**Crystals that contain hafnium: Poisson's ratio, Debye temperature, band gap and Young's modulus**

Here we compare 7 crystals that contain hafnium. For each, the table gives the Poisson's ratio, Debye temperature, band gap and Young's modulus. These were calculated with PBE, using the unnamed code.

```json
[
  {"crystal": "Hf4CN3", "structure": "Pm-3m", "Poisson's ratio": 0.23, "elastic Debye temperature (K)": 515.06, "band gap (eV)": 0.0, "Young's modulus (GPa)": 418.4},
  {"crystal": "HfTi2N3", "structure": "P2_1/m", "Poisson's ratio": 0.24, "elastic Debye temperature (K)": 672.51, "band gap (eV)": 0.0, "Young's modulus (GPa)": 411.7},
  {"crystal": "HfIr3", "structure": "Cu3Au type", "Poisson's ratio": 0.26, "elastic Debye temperature (K)": 368.28, "band gap (eV)": 0.0, "Young's modulus (GPa)": 392.5},
  {"crystal": "HfO2", "structure": "Pca2_1", "Poisson's ratio": 0.27, "elastic Debye temperature (K)": 471.67, "band gap (eV)": 4.4, "Young's modulus (GPa)": 266.9},
  {"crystal": "Sr2HfTiO6", "structure": "Amm2", "Poisson's ratio": 0.27, "elastic Debye temperature (K)": 473.24, "band gap (eV)": 2.9, "Young's modulus (GPa)": 179.7},
  {"crystal": "ZrHfSiGe", "structure": "Pmma", "Poisson's ratio": 0.35, "elastic Debye temperature (K)": 269.65, "band gap (eV)": 0.0, "Young's modulus (GPa)": 101.6},
  {"crystal": "HfTiSiGe", "structure": "Pmma", "Poisson's ratio": 0.36, "elastic Debye temperature (K)": 277.19, "band gap (eV)": 0.0, "Young's modulus (GPa)": 98.2}
]
```

A higher Young's modulus usually means a lower Poisson's ratio in this table. The link is a tendency, not an exact one. Of all crystals in the table, Hf4CN3 has the highest Young's modulus, at 418.4 GPa. The lowest Young's modulus belongs to HfTiSiGe, at 98.2 GPa.